Computed electronic permittivity, band gap and maximum zone-centre phonon frequency without LO shift of crystals that contain sulfur

The table lists the electronic permittivity, band gap and maximum zone-centre phonon frequency without LO shift of 12 crystals that contain sulfur, all calculated with PBE+D3(BJ) in Quantum ESPRESSO.

```json
[
  {"crystal": "SbSBr", "structure": "Pnma", "electronic relative permittivity": 8.8, "band gap (eV)": 1.6, "max. phonon at Γ, no LO shift (cm⁻¹)": 311.3},
  {"crystal": "GaS", "structure": "P-6m2", "electronic relative permittivity": 6.6, "band gap (eV)": 1.5, "max. phonon at Γ, no LO shift (cm⁻¹)": 357.4},
  {"crystal": "MgS", "structure": "rock salt", "electronic relative permittivity": 5.4, "band gap (eV)": 2.9, "max. phonon at Γ, no LO shift (cm⁻¹)": 255.2},
  {"crystal": "AlPS4", "structure": "P-42c", "electronic relative permittivity": 4.7, "band gap (eV)": 2.4, "max. phonon at Γ, no LO shift (cm⁻¹)": 588.5},
  {"crystal": "AlPS4", "structure": "I222", "electronic relative permittivity": 4.4, "band gap (eV)": 2.3, "max. phonon at Γ, no LO shift (cm⁻¹)": 582.4},
  {"crystal": "SiSeS", "structure": "P3m1", "electronic relative permittivity": 8.6, "band gap (eV)": 0.6, "max. phonon at Γ, no LO shift (cm⁻¹)": 516.7},
  {"crystal": "Be3CS", "structure": "P3m1", "electronic relative permittivity": 8.6, "band gap (eV)": 1.5, "max. phonon at Γ, no LO shift (cm⁻¹)": 746.7},
  {"crystal": "Rb2S", "structure": "antifluorite", "electronic relative permittivity": 3.2, "band gap (eV)": 2.1, "max. phonon at Γ, no LO shift (cm⁻¹)": 148.2},
  {"crystal": "SiS2", "structure": "P4_2/nmc", "electronic relative permittivity": 5.4, "band gap (eV)": 1.5, "max. phonon at Γ, no LO shift (cm⁻¹)": 641.6},
  {"crystal": "GaSBr", "structure": "Pmmn", "electronic relative permittivity": 6.4, "band gap (eV)": 1.5, "max. phonon at Γ, no LO shift (cm⁻¹)": 335.8},
  {"crystal": "GaS", "structure": "P6_3/mmc", "electronic relative permittivity": 6.5, "band gap (eV)": 1.6, "max. phonon at Γ, no LO shift (cm⁻¹)": 358.6},
  {"crystal": "SiS2", "structure": "Ibam", "electronic relative permittivity": 4.3, "band gap (eV)": 2.6, "max. phonon at Γ, no LO shift (cm⁻¹)": 615.2}
]
```

No clear relation between the maximum zone-centre phonon frequency without LO shift and the band gap appears in this table.